Crystals of three elements compared by Debye temperature and elastic constant C33

Below are PET-MAD-S 1.6 values of Debye temperature and elastic constant C33 for 12 crystals of three elements, obtained with UPET.

```
crystal            elastic Debye temperature (K)  C33 (GPa)
HgZnTe2 (P3m1)                             151.3       84.9
AuSn2Bi (P-3m1)                            152.3      102.7
Cu3AuSn4 (P-3m1)                           219.1      155.6
K2PdF4 (P4/mmm)                            250.8       41.6
Si3Ge5Pb2 (I-4m2)                          266.5       90.5
NbRuGe (P-6m2)                             343.1      319.1
Ga5As2P3 (R3m)                             374.5      151.1
Hf5C2N3 (R-3m)                             490.6      382.1
NbGaN2 (P3m1)                              521.2      438.4
NbMoC2 (P4/mmm)                            579.0      580.1
Al2PN (P3m1)                               664.9      275.1
AlBN2 (P-4m2)                             1229.8      535.7
```

A higher elastic constant C33 tends to go with a higher Debye temperature. Counter to this, the Debye temperature of AuSn2Bi (152.3 K) is lower than that of K2PdF4 (250.8 K), although AuSn2Bi has the higher elastic constant C33 (102.7 GPa against 41.6 GPa). Averaged over the 3 crystals that contain niobium, the elastic constant C33 is 445.9 GPa. The remaining crystals average 202.1 GPa.